### Minimum direct gaps for crystals of three elements

For 13 crystals of three elements, the table lists minimum direct gaps as calculated at the PBEsol level in GPAW. Structural relaxation was done separately, with PBE, before these runs. Unlike the other columns, the mean atomic mass is fixed by the formula.

| crystal | structure | mean atomic mass (u) | minimum direct gap (eV) |
|---|---|---|---|
| Na2SO4 | Fddd | 20.3 | 4.960 |
| ZnSiO3 | R-3 | 28.3 | 3.731 |
| TiSiO4 | P2 | 23.3 | 3.629 |
| ScAl2N3 | Cm | 23.5 | 3.432 |
| BaZrO3 | cubic perovskite | 55.3 | 3.298 |
| Hf2N2O | Cmc2_1 | 80.2 | 3.289 |
| Rb2Zr2O5 | P4/mmm | 48.2 | 1.895 |
| Zn2SeS | P-4m2 | 60.4 | 1.352 |
| Si4SnC5 | Cm | 29.1 | 1.287 |
| MgCdSe2 | P3m1 | 73.7 | 1.178 |
| AlInO3 | I4/mcm | 38.0 | 0.726 |
| GaIn2P3 | I-4m2 | 65.4 | 0.557 |
| TlBiTe2 | R-3m | 167.1 | 0.372 |

As a rule, a larger minimum direct gap goes with a lower mean atomic mass here, with some exceptions. Hf2N2O goes against this. Its minimum direct gap is larger than that of AlInO3 (3.289 eV against 0.726 eV), yet its mean atomic mass is higher (80.2 u against 38.0 u). I see the same kind of exception when comparing BaZrO3 with Si4SnC5. The minimum direct gap of BaZrO3 is larger, 3.298 eV against 1.287 eV, yet the mean atomic mass of BaZrO3 is higher, 55.3 u against 29.1 u for Si4SnC5.